Calculated density, net spin moment per atom and mean nearest-neighbour distance of crystals of space group P3m1

Here we list 10 crystals of space group P3m1 together with their density, net spin moment per atom and mean nearest-neighbour distance. The values are results of LDA calculations that we run in VASP. The column for mean atomic mass comes from the formula alone.

| crystal | mean atomic mass (u) | density (g/cm³) | net moment per atom (μB) | mean nearest-neighbour distance (Å) |
|---|---|---|---|---|
| InCoNi | 77 | 9.9 | 0.4 | 2.4893 |
| Re2TeSe3 | 123 | 10.1 | 0.0 | 2.5331 |
| Co2Cu11Ag3 | 71 | 9.9 | 0.2 | 2.4970 |
| Zr2Cr2SiC3 | 44 | 6.3 | 0.1 | 2.1718 |
| Re2TeS3 | 99 | 9.0 | 0.0 | 2.4309 |
| VWTe2Se2 | 108 | 8.4 | 0.1 | 2.5490 |
| VWTe2S2 | 92 | 7.7 | 0.1 | 2.4670 |
| LaGdO3 | 69 | 7.9 | 1.4 | 2.3162 |
| BaMn2BiSb | 116 | 7.1 | 0.0 | 2.7343 |
| CoNiCu | 60 | 9.7 | 0.6 | 2.4069 |

For mean nearest-neighbour distance, the values run between 2.1718 Å for Zr2Cr2SiC3 and 2.7343 Å for BaMn2BiSb. Most crystals that have a larger mean nearest-neighbour distance also show a higher mean atomic mass. The tendency does not hold for Co2Cu11Ag3 and Re2TeS3. With 2.4970 Å against 2.4309 Å, Co2Cu11Ag3 has the larger mean nearest-neighbour distance, yet its mean atomic mass (71 u) is lower than that of Re2TeS3 (99 u).